Computed density, volume per atom and band gap for crystals that contain chlorine

Runs in Quantum ESPRESSO with PW91 gave the density, volume per atom and band gap of the 7 crystals that contain chlorine listed in the table.

```
crystal,structure,density (g/cm³),volume per atom (Å³),band gap (eV)
Rb2WCl6,Fm-3m,3.5,29.52,0.0
K2WCl6,Fm-3m,3.2,27.57,0.0
Cs2WCl6,Fm-3m,3.8,32.54,0.0
AgCl,rock salt,5.4,21.89,0.9
CaBrCl,half-Heusler,3.1,28.04,4.4
CaCl2,fluorite,2.4,25.43,4.9
KCl,rock salt,1.9,32.03,5.1
```

The table showed a tendency for the density to be lower in crystals whose band gap was larger. Against this tendency, the density of AgCl (5.4 g/cm³) was higher than that of Rb2WCl6 (3.5 g/cm³), even though AgCl had the larger band gap (0.9 eV against 0.0 eV). The mean band gap was 0.0 eV among the 3 crystals that contain tungsten and 3.8 eV among the rest.